For 16 films that contain cobalt we computed the density of states near the Fermi level, work function and maximum atomic spin moment with PBEsol in SIESTA 5.4.2, and the results are collected in the table.

```json
[
  {"crystal": "Mn2Co4Pd3(001)", "crystal structure": "–", "film": "12 Å, Mn at the surface", "DOS within 0.2 eV of the Fermi level (states/eV per atom)": 0.9, "work function (eV)": 3.2, "max. spin moment of an atom (μB)": 4.171},
  {"crystal": "HfCoSi(110)", "crystal structure": "half-Heusler", "film": "10.1 Å", "DOS within 0.2 eV of the Fermi level (states/eV per atom)": 0.9, "work function (eV)": 3.6, "max. spin moment of an atom (μB)": 0.001},
  {"crystal": "CaCoNiAs2(100)", "crystal structure": "I-4m2", "film": "6.0 Å", "DOS within 0.2 eV of the Fermi level (states/eV per atom)": 0.7, "work function (eV)": 3.8, "max. spin moment of an atom (μB)": 0.001},
  {"crystal": "SrCo2P2(101)", "crystal structure": "I4/mmm", "film": "7.1 Å", "DOS within 0.2 eV of the Fermi level (states/eV per atom)": 0.5, "work function (eV)": 3.9, "max. spin moment of an atom (μB)": 0.001},
  {"crystal": "Co4Ni(001)", "crystal structure": "Immm", "film": "6.1 Å", "DOS within 0.2 eV of the Fermi level (states/eV per atom)": 1.1, "work function (eV)": 4.1, "max. spin moment of an atom (μB)": 1.841},
  {"crystal": "TiCo2Sn(110)", "crystal structure": "Heusler", "film": "6.4 Å", "DOS within 0.2 eV of the Fermi level (states/eV per atom)": 0.7, "work function (eV)": 4.2, "max. spin moment of an atom (μB)": 0.279},
  {"crystal": "Al2CoRu2(001)", "crystal structure": "–", "film": "14 Å, Co at the surface", "DOS within 0.2 eV of the Fermi level (states/eV per atom)": 0.8, "work function (eV)": 4.3, "max. spin moment of an atom (μB)": 1.860},
  {"crystal": "Al2CoAg(110)", "crystal structure": "P4mm", "film": "6.8 Å", "DOS within 0.2 eV of the Fermi level (states/eV per atom)": 0.6, "work function (eV)": 4.4, "max. spin moment of an atom (μB)": 0.001},
  {"crystal": "CoPd(11-20)", "crystal structure": "WC type", "film": "8.0 Å", "DOS within 0.2 eV of the Fermi level (states/eV per atom)": 1.2, "work function (eV)": 4.5, "max. spin moment of an atom (μB)": 2.039},
  {"crystal": "HfGaCo2(110)", "crystal structure": "–", "film": "9 Å, Ga at the surface", "DOS within 0.2 eV of the Fermi level (states/eV per atom)": 0.8, "work function (eV)": 4.5, "max. spin moment of an atom (μB)": 0.766},
  {"crystal": "CaCo2As2(101)", "crystal structure": "–", "film": "7 Å, As at the surface", "DOS within 0.2 eV of the Fermi level (states/eV per atom)": 0.7, "work function (eV)": 4.5, "max. spin moment of an atom (μB)": 0.001},
  {"crystal": "Co2Si(001)", "crystal structure": "Pnma", "film": "13.9 Å", "DOS within 0.2 eV of the Fermi level (states/eV per atom)": 1.0, "work function (eV)": 4.5, "max. spin moment of an atom (μB)": 1.174},
  {"crystal": "MnCoSn2(110)", "crystal structure": "Heusler", "film": "4.4 Å", "DOS within 0.2 eV of the Fermi level (states/eV per atom)": 0.9, "work function (eV)": 4.5, "max. spin moment of an atom (μB)": 3.457},
  {"crystal": "MnFe2Co(110)", "crystal structure": "P4mm", "film": "7.9 Å", "DOS within 0.2 eV of the Fermi level (states/eV per atom)": 1.2, "work function (eV)": 4.6, "max. spin moment of an atom (μB)": 3.062},
  {"crystal": "Co2Cu(001)", "crystal structure": "P2/m", "film": "6.1 Å", "DOS within 0.2 eV of the Fermi level (states/eV per atom)": 1.0, "work function (eV)": 4.9, "max. spin moment of an atom (μB)": 1.694},
  {"crystal": "CoNi2(100)", "crystal structure": "C2/m", "film": "12.0 Å", "DOS within 0.2 eV of the Fermi level (states/eV per atom)": 1.3, "work function (eV)": 5.1, "max. spin moment of an atom (μB)": 1.749}
]
```

There is a tendency in the table: a larger maximum atomic spin moment mostly comes with a higher density of states near the Fermi level. An example that breaks the trend is Mn2Co4Pd3(001), which has a larger maximum atomic spin moment than CoNi2(100) (4.171 μB and 1.749 μB) but a density of states near the Fermi level that is lower (0.9 states/eV per atom and 1.3 states/eV per atom). If we split the table into the 3 crystals that contain manganese and the rest, the mean maximum atomic spin moment comes out at 3.563 μB and 0.877 μB respectively.